# Calculated distance to the site's neighbours and change in volume per atom of point defects in crystals that contain antimony

For 14 point defects in crystals that contain antimony, the table gives the distance to the site's neighbours and change in volume per atom obtained from PBE calculations in VASP.

| crystal | crystal structure | defect | mean distance to neighbours (Å) | change in volume (%) |
|---|---|---|---|---|
| Al4B4Sb5As3 | P3m1 | Ge-doped, cell of 48 atoms | 2.2803 | −0.40 |
| MgSbF5 | P2_1/c | Ag-doped, cell of 28 atoms | 2.2809 | 3.94 |
| AlGa3Sb4 | P-43m | 12.5% Ge | 2.5082 | −2.78 |
| AlGa5Sb3P3 | P3m1 | 20% Ge | 2.5366 | 1.25 |
| AlGa2SbP2 | P3m1 | Sn-doped, cell of 24 atoms | 2.5923 | 2.56 |
| CdSnSbP | R3m | As-doped, cell of 28 atoms | 2.6643 | 0.73 |
| ZrCdSb2 | P3m1 | 11.1% Cu | 2.6831 | −1.76 |
| Al3In2Sb5 | R3m | Ge-doped, cell of 30 atoms | 2.7553 | −0.45 |
| GaAlSb2 | Cm | Cd-doped, −1.5% biaxial strain in the (11-20) plane, cell of 32 atoms | 2.7739 | 0.33 |
| AlGa2In2Sb5 | Cm | Sn-doped, cell of 30 atoms | 2.9013 | 0.91 |
| YPtSb | half-Heusler | Pb-doped, cell of 24 atoms | 2.9098 | 0.79 |
| Hf2CuSb3 | P-4m2 | Mg-doped, cell of 24 atoms | 2.9729 | 1.62 |
| BiSbTe3 | Immm | 8.33% As | 3.0988 | −1.09 |
| BiSb | P2_1/m | 6.25% Pb | 3.2883 | −0.24 |

The largest change in volume per atom in the table belongs to Ag-doped MgSbF5 (3.94 %), the smallest to AlGa3Sb4 with 12.5% Ge (−2.78 %). Across this set, the distance to the site's neighbours does not follow the change in volume per atom in any clear way.